Values of effective electron mass, band gap and effective hole mass are given for 6 crystals that contain tin. All were obtained from PBEsol+D3(BJ) calculations performed with GPAW. The crystal structures were relaxed beforehand with PBEsol, a different method from the one used for these values.

```
crystal       structure  electron mass (mₑ)  band gap (eV)  hole mass (mₑ)
GeSn3Se8             C2               0.175          1.112            0.36
Ge3SnSe8             C2               0.241          1.261            0.39
ZnCdSnTe3          P3m1               0.419          0.555            0.39
SiGeSn2Se4S4         C2               0.277          1.560            0.67
Si3SnO8            P2/m               0.413          3.003            1.33
SiGeSn2O8          Cmm2               0.231          1.441            1.49
```

The effective electron mass does not vary in any consistent way with the effective hole mass among these crystals. The 3 crystals in the table that contain selenium differ in mean effective electron mass from the others: 0.231 mₑ compared with 0.354 mₑ. Of the crystals listed, ZnCdSnTe3 has the largest effective electron mass (0.419 mₑ) and GeSn3Se8 the smallest (0.175 mₑ).